Defect formation energy and density of states near the Fermi level: calculated values for hydrogen interstitials

For 7 hydrogen interstitials, the defect formation energy and density of states near the Fermi level were calculated with PBE in VASP 6.6.1. The results are listed in the table below.

| crystal | crystal structure | defect | defect formation energy (eV) | DOS within 0.4 eV of the Fermi level (states/eV per atom) |
|---|---|---|---|---|
| NbC | zinc blende | H interstitial, cell of 33 atoms | -0.043 | 0.477 |
| Li | hcp | H interstitial, cell of 49 atoms | -0.536 | 0.433 |
| Al3In | R-3m | H interstitial, −1.5% biaxial strain in the (111) plane, cell of 37 atoms | 0.585 | 0.429 |
| LaC2 | I4/mmm | H interstitial, cell of 25 atoms | 0.382 | 0.325 |
| HfTiCN | R3m | H interstitial, cell of 29 atoms | 1.249 | 0.296 |
| Ta2NbN3 | Pmc2_1 | H interstitial, cell of 25 atoms | 0.849 | 0.173 |
| HfC | rock salt | H interstitial, cell of 33 atoms | 0.853 | 0.143 |

There is a general tendency for the density of states near the Fermi level to be lower where the defect formation energy is higher. The H interstitial in NbC and the H interstitial in Li run against this tendency. Although the defect formation energy of the H interstitial in NbC is higher, -0.043 eV as against -0.536 eV, its density of states near the Fermi level (0.477 states/eV per atom) is higher than that of the H interstitial in Li (0.433 states/eV per atom). Energies of the defects refer to the neutral state and to exchange of atoms with the pure elements.